**Results for crystals that contain arsenic: electronic permittivity, band gap and maximum zone-centre phonon frequency without LO shift**

Using the unnamed code at the PBEsol level, the electronic permittivity, band gap and maximum zone-centre phonon frequency without LO shift were computed for 13 crystals that contain arsenic, and the table below reports them.

| crystal | electronic relative permittivity | band gap (eV) | max. phonon at Γ, no LO shift (cm⁻¹) |
|---|---|---|---|
| Al4CdAs4S (R3m) | 8.9 | 1.5 | 446.1 |
| Ga3AsP2O12 (C2) | 2.9 | 3.8 | 1154.9 |
| NbAsO4 (P-1) | 5.5 | 2.3 | 904.5 |
| Al3AsP2 (Imm2) | 8.7 | 1.3 | 431.4 |
| Al7GaAs8 (P-4m2) | 10.0 | 1.3 | 377.7 |
| Al3Ga2As5 (C2) | 10.9 | 1.3 | 352.4 |
| MgBe2As2 (P-3m1) | 10.8 | 0.3 | 480.9 |
| AlGa2AsP2 (C222_1) | 10.5 | 1.4 | 431.7 |
| Al5As4P (Imm2) | 9.3 | 1.3 | 419.8 |
| Al5GaAs3P3 (P3m1) | 9.3 | 1.2 | 454.4 |
| As2O3 (P-3m1) | 11.1 | 0.8 | 481.5 |
| Al4CdAs4Se (R3m) | 9.2 | 1.4 | 381.6 |
| Al2Ga4AsP5 (Pmm2) | 10.1 | 1.3 | 454.8 |

In general, a larger band gap goes along with a lower electronic permittivity in these crystals, with some exceptions. A counterexample appears with AlGa2AsP2 and Al3AsP2: with 1.4 eV against 1.3 eV, AlGa2AsP2 has the larger band gap, and still its electronic permittivity is higher, at 10.5 compared with 8.7. Looking at the electronic permittivity column, As2O3 stands at the top with 11.1, whereas Ga3AsP2O12, at 2.9, has the lowest electronic permittivity of the table. If the crystals that contain oxygen are taken separately, their 3 values of electronic permittivity average 6.5, whereas the others average 9.8.